# Computed volume per atom and density of crystals of space group P4/mmm

We run VASP with PBE on 10 crystals of space group P4/mmm and report their calculated volume per atom and density in the table. The column for mean atomic mass follows directly from each formula and involves no calculation of the crystal.

| crystal | volume per atom (Å³) | mean atomic mass (u) | density (g/cm³) |
|---|---|---|---|
| TaNb2O5 | 10.1 | 55.8 | 9.2 |
| Cu3Pd | 12.9 | 74.3 | 9.6 |
| Ga3P | 17.7 | 60.0 | 5.6 |
| Ti | 18.3 | 47.9 | 4.4 |
| ScBSbP3 | 22.1 | 45.1 | 3.4 |
| AgSi2 | 24.9 | 54.7 | 3.6 |
| Na2Te2H | 27.8 | 60.4 | 3.6 |
| Ge2Sb2Se | 28.3 | 93.6 | 5.5 |
| Zn2BeTe3 | 29.8 | 87.1 | 4.9 |
| Sc5Mo | 36.7 | 53.5 | 2.4 |

The table places Sc5Mo at the top in volume per atom, with 36.7 Å³, and TaNb2O5 at the bottom, with 10.1 Å³. Crystals with a larger volume per atom mostly have a lower density.

An exception is Zn2BeTe3, whose volume per atom of 29.8 Å³ is larger than that of ScBSbP3 (22.1 Å³), while its density, 4.9 g/cm³, is higher than that of ScBSbP3, 3.4 g/cm³. Density divides mean atomic mass by volume per atom. For Zn2BeTe3 the mean atomic mass is 87.1 u, for ScBSbP3 it is 45.1 u, and this heavier mass makes Zn2BeTe3 the denser of the two even though its volume per atom is larger.